# Computed minimum direct gap and refractive index for crystals that contain lithium

Using Quantum ESPRESSO at the PBEsol level, I obtained the minimum direct gap and refractive index for 10 crystals that contain lithium, as tabulated below.

| crystal | structure | minimum direct gap (eV) | long-wavelength refractive index |
|---|---|---|---|
| LiBr | CsCl type | 3.729 | 1.94 |
| NaLiMg2F6 | Amm2 | 6.912 | 1.43 |
| LiTaO3 | cubic perovskite | 3.113 | 2.29 |
| LiTaCu2S4 | P-42m | 2.268 | 2.25 |
| LiZnP | half-Heusler | 1.651 | 3.16 |
| LiMgP | half-Heusler | 2.426 | 2.65 |
| LiCl | wurtzite | 5.844 | 1.59 |
| BaLi4Se2I2 | P4/mmm | 1.342 | 2.03 |
| NaLi2As | Heusler | 1.599 | 2.82 |
| Li8SnO6 | R-3 | 4.072 | 1.82 |

At the upper end of the minimum direct gap values lies NaLiMg2F6 with 6.912 eV. At the lower end lies BaLi4Se2I2 with 1.342 eV. In general, the minimum direct gap is smaller where the refractive index is higher, although the trend is not strict. An exception is found for LiMgP and BaLi4Se2I2: the refractive index of LiMgP is higher (2.65 against 2.03), yet its minimum direct gap is larger (2.426 eV against 1.342 eV). These calculations do not show whether all of these crystals can be made, and some of them exist only on paper.